Calculated quantities: distance to the site's neighbours, change in volume per atom and substitution energy. Set: 9 lead-doped crystals. Method: PET-OMat-S+D3(BJ). Program: UPET.

| crystal | crystal structure | defect | mean distance to neighbours (Å) | change in volume (%) | substitution energy (eV) |
|---|---|---|---|---|---|
| AuBr | P4_2/ncm | Pb-doped, −1.6% biaxial strain in the (001) plane, cell of 32 atoms | 2.95 | 2.099 | -0.766 |
| BiSbS2I2 | Pmc2_1 | Pb-doped, cell of 24 atoms | 2.85 | 0.122 | 0.023 |
| Al3In2Sb5 | R3m | Pb-doped, cell of 30 atoms | 2.97 | 2.378 | 0.817 |
| Ga3InTe4 | P3m1 | Pb-doped, cell of 32 atoms | 2.94 | 1.664 | 0.926 |
| InSe | P-6m2 | Pb-doped, cell of 32 atoms | 2.83 | 0.878 | 1.075 |
| In3AgP2Te2 | P-4m2 | Pb-doped, cell of 32 atoms | 2.84 | 1.241 | 1.121 |
| GaInAsP | P3m1 | Pb-doped, cell of 36 atoms | 2.65 | 0.920 | 1.279 |
| In2O3 | R3m | Pb-doped, cell of 35 atoms | 2.15 | 1.252 | 2.147 |
| LiTaO3 | R3c | Pb-doped, cell of 40 atoms | 2.51 | 5.675 | 4.173 |

Distance to the site's neighbours ranges from 2.15 Å for Pb-doped In2O3 to 2.97 Å for Pb-doped Al3In2Sb5. A higher substitution energy is mostly accompanied by a smaller distance to the site's neighbours. Compare Pb-doped Al3In2Sb5 (substitution energy 0.817 eV, distance to the site's neighbours 2.97 Å) with Pb-doped AuBr (substitution energy -0.766 eV, distance to the site's neighbours 2.95 Å). Here the crystal with the higher substitution energy has the larger distance to the site's neighbours.

The defects are neutral. Their energies refer to atoms exchanged with the pure elements.